Computed Poisson's ratio and volume per atom for a set of crystals of space group P6/mmm that contain aluminium

For 11 crystals of space group P6/mmm that contain aluminium, the table gives the Poisson's ratio and volume per atom as calculated with PBEsol. The calculations were run in VASP.

```json
[
  {"crystal": "TaAl2", "Poisson's ratio": 0.338, "volume per atom (Å³)": 15.96},
  {"crystal": "NbAl2", "Poisson's ratio": 0.304, "volume per atom (Å³)": 16.01},
  {"crystal": "LaAl3Pd2", "Poisson's ratio": 0.285, "volume per atom (Å³)": 18.21},
  {"crystal": "HfAl2", "Poisson's ratio": 0.265, "volume per atom (Å³)": 17.28},
  {"crystal": "HfAl3B8", "Poisson's ratio": 0.258, "volume per atom (Å³)": 8.79},
  {"crystal": "LaAl3Ag2", "Poisson's ratio": 0.253, "volume per atom (Å³)": 19.37},
  {"crystal": "ZrAl2", "Poisson's ratio": 0.240, "volume per atom (Å³)": 17.71},
  {"crystal": "AlB2", "Poisson's ratio": 0.229, "volume per atom (Å³)": 8.47},
  {"crystal": "LaMg2Al3", "Poisson's ratio": 0.224, "volume per atom (Å³)": 21.50},
  {"crystal": "ThAl2", "Poisson's ratio": 0.224, "volume per atom (Å³)": 22.81},
  {"crystal": "Hf3AlB8", "Poisson's ratio": 0.167, "volume per atom (Å³)": 9.43}
]
```

For these crystals, the Poisson's ratio does not follow the volume per atom in any clear way.